For 13 films that contain oxygen I ran PBEsol calculations in VASP 6.6.1 to get the mean nearest-neighbour distance and band gap. The values are in the table.

| crystal | crystal structure | film | mean nearest-neighbour distance (Å) | band gap (eV) |
|---|---|---|---|---|
| Sr2CuO4(001) | – | 12 Å, Sr at the surface | 2.086 | 0.00 |
| Y2O3(11-20) | P-3m1 | 5.5 Å | 2.172 | 2.21 |
| AlGaCu2O4(10-10) | P-3m1 | 7.6 Å | 1.860 | 0.92 |
| IrRuO4(010) | Cmmm | 12.6 Å | 1.940 | 0.00 |
| MgGeO3(100) | C2/m | 5.3 Å | 1.862 | 1.87 |
| CdO(001) | rock salt | 21.2 Å | 2.350 | 0.00 |
| MgZnO2(001) | – | 8 Å, Zn at the surface | 2.105 | 1.34 |
| Mg3Zn2O5(100) | C2/m | 13.0 Å | 2.016 | 0.21 |
| NbFeO4(010) | Cmmm | 6.7 Å | 1.929 | 0.00 |
| BaSnPbO4(001) | – | 13 Å, Pb at the surface | 2.231 | 2.34 |
| CsO2(001) | I4/mmm | 7.1 Å | 1.828 | 0.00 |
| NbBO4(110) | I4_1/amd | 4.4 Å | 1.581 | 2.49 |
| Bi2SeO2(100) | I4/mmm | 5.8 Å | 2.390 | 0.00 |

Of all rows, Bi2SeO2(100) shows the largest mean nearest-neighbour distance, at 2.390 Å. The smallest mean nearest-neighbour distance belongs to NbBO4(110), at 1.581 Å. Sorting by the band gap does not bring the mean nearest-neighbour distance into any recognisable order.